The table below lists 13 point defects in crystals that contain tin. For each crystal it gives the distance to the site's neighbours and substitution energy. All values were calculated with PET-MAD-S 1.6 in UPET.

| crystal | crystal structure | defect | mean distance to neighbours (Å) | substitution energy (eV) |
|---|---|---|---|---|
| ZnSnAsP | Pmm2 | Al-doped, cell of 32 atoms | 2.439 | -0.34 |
| SnS | Pnma | Br-doped, cell of 32 atoms | 3.015 | 0.06 |
| Cu2ZnSnS4 | I-4 | Sb-doped, cell of 32 atoms | 2.537 | 1.36 |
| SnTe | rock salt | N-doped, cell of 32 atoms | 2.941 | 1.98 |
| Sn | diamond | C-doped, cell of 32 atoms | 2.285 | 3.03 |
| SnAs | rock salt | Ge-doped, cell of 32 atoms | 2.865 | 0.67 |
| Rb4Au7Sn2 | R-3m | Ba-doped, cell of 26 atoms | 3.854 | -0.82 |
| BaAu2SnS4 | C222_1 | In-doped, cell of 32 atoms | 2.492 | -0.36 |
| CuAuSn2 | R3 | Ga-doped, cell of 24 atoms | 2.801 | 0.48 |
| Zr2SnC | P6_3/mmc | N-doped, cell of 32 atoms | 2.309 | -1.59 |
| Th2Sn3Bi3 | R-3m | Pb-doped, cell of 32 atoms | 3.462 | -0.01 |
| SiSn2C | P-4m2 | Ga-doped, cell of 32 atoms | 2.266 | -0.42 |
| Cu2HgSnS4 | I-42m | Ga-doped, cell of 32 atoms | 2.299 | -0.97 |

Next, compare the substitution energy with the distance to the site's neighbours. In this table, the two show no clear relation. Which crystal has the highest substitution energy? The answer is C-doped Sn, with 3.03 eV. The lowest substitution energy is found for N-doped Zr2SnC, with -1.59 eV. The defects are neutral. Their energies refer to exchanging atoms with the pure elements.